PBE calculations in VASP give the mean nearest-neighbour distance and density shown below for 17 crystals of space group R3m.

| crystal | mean nearest-neighbour distance (Å) | density (g/cm³) |
|---|---|---|
| TaNbMnCr3 | 2.572 | 9.80 |
| RuBiO3 | 2.067 | 8.85 |
| FeCo2Ni | 2.472 | 8.73 |
| GaIn4Bi5 | 2.914 | 6.72 |
| Li3Ag3Sn2 | 2.846 | 6.61 |
| CaHfO2F2 | 2.165 | 6.39 |
| AlGa3In3Sb7 | 2.731 | 5.18 |
| AlGa3In4Sb4As4 | 2.588 | 5.16 |
| AlIn4Sb3As2 | 2.709 | 5.13 |
| KGdTeSe | 3.101 | 5.01 |
| KNbSe3 | 2.648 | 4.36 |
| Mg2Zn3Se5 | 2.506 | 4.26 |
| Al6GaAs6P | 2.460 | 3.65 |
| TiFeO3 | 1.841 | 3.59 |
| AlSb4P5 | 2.535 | 3.39 |
| Na4PbTeC | 2.677 | 3.15 |
| Si6Sn | 2.404 | 3.04 |

The density and the mean nearest-neighbour distance show no clear relation in this table. Values of density run from 3.04 g/cm³ (Si6Sn) up to 9.80 g/cm³ (TaNbMnCr3). Similar density, different mean nearest-neighbour distance: Al6GaAs6P has 3.65 g/cm³ and 2.460 Å, TiFeO3 has 3.59 g/cm³ and 1.841 Å.